Calculated values of volume per atom, density, maximum zone-centre phonon frequency without LO shift and minimum optical phonon frequency follow for 13 crystals of two elements. Method: PET-OMat-S+D3(BJ). Program: UPET.

| crystal | volume per atom (Å³) | density (g/cm³) | max. phonon at Γ, no LO shift (cm⁻¹) | min. optical phonon at Γ (cm⁻¹) |
|---|---|---|---|---|
| Sb2Se3 (R-3m) | 26.458 | 6.03 | 208 | 54.9 |
| Sb2Se3 (Pnma) | 26.406 | 6.04 | 214 | 19.9 |
| ZnSe (wurtzite) | 22.684 | 5.28 | 218 | 50.5 |
| MgTe2 (Pa-3) | 28.362 | 5.45 | 233 | 58.6 |
| NbAs (I4_1md) | 17.248 | 8.08 | 288 | 150.3 |
| AlSb (wurtzite) | 29.154 | 4.24 | 325 | 43.8 |
| In2S3 (Cmc2_1) | 23.686 | 4.57 | 346 | 41.8 |
| La2O3 (P-3m1) | 16.197 | 6.68 | 438 | 100.8 |
| Y2O3 (R3m) | 15.115 | 4.96 | 576 | 100.6 |
| TiO2 (I4_1/amd) | 11.493 | 3.85 | 620 | 114.9 |
| BAs (wurtzite) | 13.639 | 5.22 | 715 | 122.4 |
| Sn3N4 (P31c) | 17.029 | 5.74 | 750 | 51.9 |
| FeB2 (Pnma) | 7.047 | 6.08 | 964 | 222.1 |

Crystals with a higher maximum zone-centre phonon frequency without LO shift mostly have a smaller volume per atom. An exception: AlSb has a higher maximum zone-centre phonon frequency without LO shift than Sb2Se3 (Pnma) (325 cm⁻¹, 214 cm⁻¹), but a larger volume per atom (29.154 Å³, 26.406 Å³). The maximum zone-centre phonon frequency without LO shift of FeB2 is the highest in the set (964 cm⁻¹). The maximum zone-centre phonon frequency without LO shift of Sb2Se3 (R-3m) is the lowest (208 cm⁻¹).